# Calculated mean nearest-neighbour distance, density of states near the Fermi level and work function for films with (100) faces

We calculated the mean nearest-neighbour distance, density of states near the Fermi level and work function of 14 films with (100) faces with AM05, using SIESTA, and collected the results in the table below.

| crystal | crystal structure | film | mean nearest-neighbour distance (Å) | DOS within 0.2 eV of the Fermi level (states/eV per atom) | work function (eV) |
|---|---|---|---|---|---|
| La2Bi(100) | I4/mmm | 6.9 Å | 3.35 | 1.57 | 2.11 |
| WMoSi2As2(100) | – | 8 Å, As at the surface | 2.61 | 0.70 | 4.66 |
| WMoSi2Ge2(100) | – | 8 Å, Ge at the surface | 2.59 | 0.59 | 4.29 |
| Al2WMoSi2(100) | – | 8 Å, Al at the surface | 2.58 | 0.78 | 3.00 |
| InNi2Sb(100) | Pmn2_1 | 7.6 Å | 2.54 | 0.55 | 4.26 |
| Y2AlNi2(100) | Immm | 6.2 Å | 2.54 | 0.85 | 3.02 |
| HfPtSi2(100) | Pmn2_1 | 8.2 Å | 2.53 | 0.38 | 4.13 |
| WMoSi4(100) | – | 8 Å, Si at the surface | 2.52 | 0.52 | 4.36 |
| ZnAl4Cu(100) | I422 | 12.4 Å | 2.52 | 0.40 | 4.11 |
| LaNi2Ge2(100) | I4/mmm | 8.3 Å | 2.46 | 0.67 | 3.62 |
| Ti3Nb3Se2O10(100) | – | 10 Å, Se at the surface | 2.03 | 0.52 | 5.15 |
| Ti3Nb3S2O10(100) | – | 10 Å, S at the surface | 2.01 | 0.52 | 5.23 |
| WO2(100) | rutile | 10.0 Å | 1.93 | 0.32 | 5.80 |
| TiNbO4(100) | – | 10 Å, O at the surface | 1.92 | 0.43 | 4.79 |

Among these crystals, the mean nearest-neighbour distance was largest for La2Bi(100), with 3.35 Å, and smallest for TiNbO4(100), with 1.92 Å. A larger mean nearest-neighbour distance was, as a rule, accompanied by a higher density of states near the Fermi level. The tendency did not hold for HfPtSi2(100) compared with Ti3Nb3Se2O10(100): with a larger mean nearest-neighbour distance (2.53 Å against 2.03 Å), HfPtSi2(100) had a lower density of states near the Fermi level, 0.38 states/eV per atom against 0.52 states/eV per atom. A further exception was found for ZnAl4Cu(100) and Ti3Nb3S2O10(100): ZnAl4Cu(100) had the larger mean nearest-neighbour distance (2.52 Å against 2.01 Å), yet its density of states near the Fermi level of 0.40 states/eV per atom was lower than the 0.52 states/eV per atom of Ti3Nb3S2O10(100).